## Calculated density and mean nearest-neighbour distance of crystals that contain niobium

Each of the 14 crystals that contain niobium in the table was calculated with PET-OMat-S using UPET, and the columns give their density and mean nearest-neighbour distance.

```
crystal	structure	density (g/cm³)	mean nearest-neighbour distance (Å)
NbCd3	Cu3Au type	8.89	3.052
ZrNb3	Cmmm	7.94	2.816
TaNbAl12Mo2	Pmmm	5.26	2.699
HfNbSi2Ge2	C2	8.03	2.639
NbWMoSi6	Fmm2	7.13	2.634
NbGe	P2_13	7.96	2.625
HfNbCN	P4/mmm	10.64	2.250
Ta4NbN5	P-6m2	13.40	2.235
HfTa2Nb2N5	I4mm	11.88	2.205
Ba3MgNb2O9	P-3m1	5.94	2.196
Hf2NbVN4	Cm	10.47	2.137
LaNbAlPbO6	F-43m	7.50	2.105
NbInC2	P6_3mc	6.12	2.073
LiNbO3	P4mm	3.70	1.940
```

The highest density in the table belongs to Ta4NbN5 (13.40 g/cm³), the lowest to LiNbO3 (3.70 g/cm³). If the crystals are sorted by density, their mean nearest-neighbour distance shows no clear pattern. Averaged over the 4 crystals that contain nitrogen, the density is 11.60 g/cm³. For the remaining crystals the mean is 6.85 g/cm³.